# Crystals of two elements and their calculated estimated Vickers hardness and Debye temperature

We calculate the estimated Vickers hardness and Debye temperature of 9 crystals of two elements with SevenNet-l3i5+D3(BJ), using SevenNet, and collect the values in the table below. Unlike the other values, the mean atomic mass follows from the formula and requires no calculation.

| crystal | mean atomic mass (u) | estimated Vickers hardness (GPa) | elastic Debye temperature (K) |
|---|---|---|---|
| SiC (zinc blende) | 20 | 18.9 | 944.24 |
| BAs (zinc blende) | 43 | 8.8 | 466.02 |
| InAs (wurtzite) | 95 | 3.1 | 212.13 |
| SiC (wurtzite) | 20 | 18.5 | 937.58 |
| GaAs (wurtzite) | 72 | 4.1 | 266.34 |
| InAs (zinc blende) | 95 | 3.1 | 209.44 |
| SiC (P6_3mc) | 20 | 18.9 | 945.14 |
| AlAs (zinc blende) | 51 | 4.5 | 333.44 |
| GaAs (zinc blende) | 72 | 4.2 | 268.95 |

The Debye temperature and the estimated Vickers hardness largely go together: a higher Debye temperature usually comes with a higher estimated Vickers hardness. Of the crystals in the table, 3 contain carbon. Their mean estimated Vickers hardness is 18.8 GPa, that of the others 4.6 GPa. The series BAs 8.8 GPa, AlAs 4.5 GPa, GaAs (zinc blende) 4.2 GPa, InAs (zinc blende) 3.1 GPa replaces one element by the next one down its group, and the estimated Vickers hardness decreases at every step.